**Table of calculated maximum atomic spin moment, density of states near the Fermi level and work function: films that contain iron**

The table collects the calculated maximum atomic spin moment, density of states near the Fermi level and work function of 8 films that contain iron, obtained with r2SCAN+rVV10 as implemented in the unnamed code. The crystal structures had previously been relaxed with r2SCAN.

| crystal | crystal structure | film | max. spin moment of an atom (μB) | DOS within 0.2 eV of the Fermi level (states/eV per atom) | work function (eV) |
|---|---|---|---|---|---|
| Fe2Co3Ge(10-10) | P-3m1 | 10.3 Å | 3.27 | 0.349 | 4.444 |
| Fe3Pt(311) | Cu3Au type | 6.6 Å | 3.28 | 0.824 | 4.453 |
| FeSn(10-11) | P6/mmm | 8.4 Å | 2.89 | 0.477 | 4.505 |
| FeCo8Ni3(10-10) | P-31m | 11.1 Å | 2.89 | 0.803 | 4.558 |
| GaFe3(311) | Cu3Au type | 4.3 Å | 3.00 | 0.574 | 4.617 |
| FeCo4Ni4(001) | I4/mmm | 5.2 Å | 3.29 | 0.989 | 4.723 |
| Ba2FeBiO6(110) | Fm-3m | 11.7 Å | 2.87 | 0.045 | 4.788 |
| Fe6Co5Ni(010) | Cmmm | 17.8 Å | 3.17 | 0.601 | 4.954 |

The maximum atomic spin moment is largest for FeCo4Ni4(001) (3.29 μB) and smallest for Ba2FeBiO6(110) (2.87 μB). In most cases, the density of states near the Fermi level is higher where the maximum atomic spin moment is larger. The tendency does not hold for Fe2Co3Ge(10-10) and FeCo8Ni3(10-10). With a maximum atomic spin moment of 3.27 μB, Fe2Co3Ge(10-10) exceeds FeCo8Ni3(10-10) (2.89 μB), but its density of states near the Fermi level, 0.349 states/eV per atom, is lower than that of FeCo8Ni3(10-10), 0.803 states/eV per atom. The density of states near the Fermi level of Fe2Co3Ge(10-10) is 0.349 states/eV per atom, that of Fe3Pt(311) is 0.824 states/eV per atom, although their maximum atomic spin moments are close, at 3.27 μB and 3.28 μB.